Outward shift of the neighbours and maximum shift of a host atom of silicon vacancies

The table below lists outward shift of the neighbours and maximum shift of a host atom for 9 silicon vacancies, calculated with SevenNet-l3i5 in SevenNet 0.13.0.

| crystal | crystal structure | defect | mean outward shift of neighbours (Å) | max. shift of a host atom (Å) |
|---|---|---|---|---|
| Si5Ge3 | P3m1 | Si vacancy (site 5 of 5), cell of 31 atoms | −0.58 | 2.08 |
| PdSi | Pnma | Si vacancy, cell of 31 atoms | 0.00 | 0.14 |
| TiSi2 | Fddd | Si vacancy, −3% biaxial strain in the (010) plane, cell of 35 atoms | −0.06 | 0.21 |
| Ti5Si3 | P6_3/mcm | Si vacancy, cell of 31 atoms | −0.02 | 0.06 |
| Si5Sn | P3m1 | Si vacancy (site 4 of 5), cell of 23 atoms | −0.55 | 1.89 |
| PdRuSi4 | R-3m | Si vacancy (4-fold site), cell of 23 atoms | 0.05 | 0.47 |
| CoNi3Si8 | Pm-3m | Si vacancy, cell of 23 atoms | 0.04 | 0.14 |
| Si3Ge5 | P3m1 | Si vacancy (site 1 of 3), cell of 31 atoms | −0.26 | 0.30 |
| SiGe | Pmm2 | Si vacancy (site 3 of 4), cell of 23 atoms | −0.55 | 2.07 |

Outward shift of the neighbours and maximum shift of a host atom run against each other here: a larger outward shift of the neighbours mostly comes with a smaller maximum shift of a host atom. The tendency breaks for the Si vacancy in PdRuSi4 and the Si vacancy in Ti5Si3. Although the outward shift of the neighbours of the Si vacancy in PdRuSi4 (0.05 Å) is larger than that of the Si vacancy in Ti5Si3 (−0.02 Å), the maximum shift of a host atom of the Si vacancy in PdRuSi4 (0.47 Å) is larger than that of the Si vacancy in Ti5Si3 (0.06 Å). Mean maximum shift of a host atom: 1.48 Å for the 3 crystals that contain germanium, 0.48 Å for the remaining ones.